### Substitution energy, maximum gap near the Fermi level and change in volume per atom of point defects in crystals that contain gallium

The table below covers 12 point defects in crystals that contain gallium and gives the substitution energy, maximum gap near the Fermi level and change in volume per atom of each. r2SCAN calculations in the unnamed plane-wave code supply every value.

```
crystal     crystal structure                                                             defect  substitution energy (eV)  max. gap near the Fermi level (eV)  change in volume (%)
Al2GaInP4                 R3m                                         Pb-doped, cell of 32 atoms                      2.70                                 0.5                 2.669
ScAlGa2O6                  R3                                         Ge-doped, cell of 40 atoms                      6.39                                 3.9                 2.198
GaCuTe2                 I-42d  Mg-doped, +2% biaxial strain in the (001) plane, cell of 32 atoms                     -0.42                                 0.6                 2.047
Al5GaAs3P3               P3m1                                         Pb-doped, cell of 48 atoms                      2.74                                 0.8                 1.619
GaCuSe2                 I-42d                                         Au-doped, cell of 40 atoms                      0.85                                 0.5                 1.213
Sc2GaN3                Cmc2_1                                         Cd-doped, cell of 36 atoms                      6.01                                 1.8                 1.172
GaInAs2                   R3m                                         Cd-doped, cell of 28 atoms                      0.89                                 0.2                 1.117
GaP                      R-3m                                         In-doped, cell of 52 atoms                      0.47                                 1.0                 0.966
Ga2In6As7P                 Pm                                         Mg-doped, cell of 32 atoms                      0.19                                 0.4                 0.912
Sc3Ga2InN6                 Cm                                          O-doped, cell of 24 atoms                     -2.19                                 1.8                 0.106
NbGa2SbO8                  Cm                                         Si-doped, cell of 48 atoms                     -0.55                                 2.4                -0.520
GaAgO2                   R-3m                                         Al-doped, cell of 52 atoms                     -2.98                                 1.2                -0.619
```

A higher substitution energy generally goes with a larger change in volume per atom in this table. The tendency does not hold for Cd-doped GaInAs2 and Mg-doped GaCuTe2. Although Cd-doped GaInAs2 has a higher substitution energy (0.89 eV, against -0.42 eV for Mg-doped GaCuTe2), its change in volume per atom of 1.117 % is smaller than the 2.047 % of Mg-doped GaCuTe2. One more exception comes from Cd-doped Sc2GaN3 and Pb-doped Al2GaInP4. Although Cd-doped Sc2GaN3 has the higher substitution energy, 6.01 eV compared with 2.70 eV, its change in volume per atom of 1.172 % is smaller than the 2.669 % of Pb-doped Al2GaInP4. The 3 crystals that contain aluminium have a mean substitution energy of 3.94 eV. The others average 0.25 eV.

The data set treats every defect as neutral and takes the pure elements as the source and sink of exchanged atoms.